Calculated maximum atomic spin moments for crystals that contain sulfur

The following table contains calculated values: the maximum atomic spin moments of 11 crystals that contain sulfur, obtained with PBEsol in GPAW. Before the present calculations, all structures were relaxed with PBE. The column with the mean atomic mass requires no calculation, since it is determined by the formula alone.

```
crystal           structure  max. spin moment of an atom (μB)  mean atomic mass (u)
MnS               NiAs type                               3.8                 43.50
FeCu2SnS4              Fmm2                               3.0                 53.74
Mn2ZnCdS4                Pm                               4.2                 51.99
MnCd4S5                P3m1                               4.2                 66.49
Mn3S4                 Fd-3m                               3.8                 41.86
MnS                  Cmc2_1                               3.9                 43.50
SrMnS3               P6_3mc                               2.7                 47.75
CsFeS2                 Immm                               2.7                 63.22
Co3Sn2S2               R-3m                               0.3                 68.33
CaOsS3     cubic perovskite                               1.0                 65.30
Ni2SO                  R-3m                               0.7                 41.36
```

Mn3S4 (mean atomic mass 41.86 u, maximum atomic spin moment 3.8 μB) and Ni2SO (mean atomic mass 41.36 u, maximum atomic spin moment 0.7 μB) agree closely in the first property and differ clearly in the second. For this set, the mean atomic mass and the maximum atomic spin moment appear to be unrelated. Separating the 6 crystals that contain manganese from the others gives mean maximum atomic spin moments of 3.8 μB and 1.5 μB, respectively.